The table lists the volume per atom and density of 13 crystals that contain iron, calculated with SevenNet-l3i5 in SevenNet. The mean atomic mass does not come from the calculations. It follows from the formula.

| crystal | structure | volume per atom (Å³) | density (g/cm³) | mean atomic mass (u) |
|---|---|---|---|---|
| FeCO3 | R-3c | 10.2 | 3.8 | 23.2 |
| TiFeO3 | R-3 | 10.9 | 4.6 | 30.3 |
| KSrFe4As4 | C2/m | 19.0 | 5.7 | 65.0 |
| CrFeSi2 | P2_1 | 11.6 | 5.9 | 41.0 |
| FeAs4 | C2/c | 18.7 | 6.3 | 71.1 |
| FeNi2Si | Heusler | 11.5 | 7.3 | 50.3 |
| Fe7Co | Im-3m | 11.7 | 8.0 | 56.2 |
| Fe3Co | Cmmm | 11.2 | 8.4 | 56.6 |
| Nb6Fe7 | R-3m | 14.2 | 8.5 | 73.0 |
| FeCo2Ni | P2/m | 11.2 | 8.6 | 58.1 |
| FeNiCu | P3m1 | 10.9 | 9.0 | 59.4 |
| Fe2Ni3Ag3 | P4mm | 13.9 | 9.1 | 76.4 |
| MnFe2Co5Pd4 | Pmm2 | 12.9 | 9.5 | 73.9 |

In most pairs of crystals, the one with the higher mean atomic mass also has the larger volume per atom. Compare FeNiCu with CrFeSi2: FeNiCu has the higher mean atomic mass (59.4 u versus 41.0 u) but the smaller volume per atom (10.9 Å³ versus 11.6 Å³). FeCO3 shows the smallest volume per atom, 10.2 Å³, and KSrFe4As4 the largest, 19.0 Å³.